For 6 crystals of three elements, we report the densities of states near the Fermi level as obtained from calculations with PBE+D3, run in VASP. The geometries come from an earlier relaxation with LDA and were kept as they were for the present calculations. No calculation is needed for the mean atomic mass, which is obtained from the composition given by the formula.

| crystal | DOS within 0.2 eV of the Fermi level (states/eV per atom) | mean atomic mass (u) |
|---|---|---|
| Si2GeC (Pmn2_1) | 0.13 | 35.2 |
| GaCuO2 (P3m1) | 0.40 | 41.3 |
| GeSn2C (Pmn2_1) | 0.08 | 80.5 |
| GePb2C (Pmn2_1) | 0.14 | 124.8 |
| Hg2TeS (R3m) | 0.07 | 140.2 |
| GeSn5Pb4 (Imm2) | 0.15 | 149.5 |

The density of states near the Fermi level is highest for GaCuO2, with 0.40 states/eV per atom, and lowest for Hg2TeS, with 0.07 states/eV per atom. The mean atomic masses do not follow the densities of states near the Fermi level in any clear way across this set.